# Results of a calculation of maximum gap near the Fermi level and distance to the site's neighbours for point defects in crystals that contain oxygen

The following table gives calculated values of maximum gap near the Fermi level and distance to the site's neighbours for 12 point defects in crystals that contain oxygen. The calculations were carried out in VASP 6.6.1 at the PBE level.

\begin{tabular}{lrrrr}
\hline
crystal & crystal structure & defect & max. gap near the Fermi level (eV) & mean distance to neighbours (Å) \\
\hline
Na3BrO & Pm-3m & 14.3\% S & 2.0 & 3.1366 \\
ZrTiPb2O6 & Pmm2 & P-doped, cell of 30 atoms & 1.1 & 2.6475 \\
Al2SnPbO6 & R3 & 16.7\% P & 0.7 & 2.5426 \\
LiNbO2 & P6\_3/mmc & Ti-doped, +1\% biaxial strain in the (0001) plane, cell of 32 atoms & 1.3 & 2.1183 \\
NaMnO2 & C2/m & Pt-doped, cell of 32 atoms & 1.0 & 2.0356 \\
TaNbO5 & Pmc2\_1 & 10\% N & 1.2 & 2.0051 \\
SiO2 & C2 & Sb-doped, cell of 24 atoms & 3.4 & 1.9989 \\
NaLiTa2O6 & R3 & Ti-doped, cell of 40 atoms & 3.2 & 1.9904 \\
Si3GeO8 & C2/m & 12.5\% F & 1.8 & 1.9900 \\
NaNbO3 & R3c & 8.33\% N & 1.3 & 1.9746 \\
CaMoO4 & I4\_1/a & 12.5\% N & 2.0 & 1.8393 \\
CaMnO3 & Pnma & 8.33\% N & 0.3 & 1.8244 \\
\hline
\end{tabular}

Of all the crystals listed, Sb-doped SiO2 shows the largest maximum gap near the Fermi level (3.4 eV) and CaMnO3 with 8.33% N the smallest (0.3 eV). Sorting the crystals by maximum gap near the Fermi level does not bring their distance to the site's neighbours into any recognizable order.